### Results for crystals that contain silver: elastic constant C12 and Debye temperature

All values in the table come from PET-MAD-S 1.6 calculations in UPET 0.3.1, and they cover the elastic constant C12 and Debye temperature of 7 crystals that contain silver.

```
crystal,C12 (GPa),elastic Debye temperature (K)
Li2AlAg (F-43m),39.69,346.66
Ca3Ag3SbP2 (P-62m),42.28,307.16
NaAgF2 (P4/mmm),64.31,233.15
LiAl2AgTe4 (I-4),28.79,199.34
TiAg4S4 (I-42m),43.77,198.15
CdAg2SiSe4 (I-4),46.79,171.16
KAgBr2 (P-3m1),20.38,153.50
```

The highest Debye temperature belongs to Li2AlAg (346.66 K), while KAgBr2 has the lowest (153.50 K). No clear link shows up between the Debye temperature and the elastic constant C12 in this set.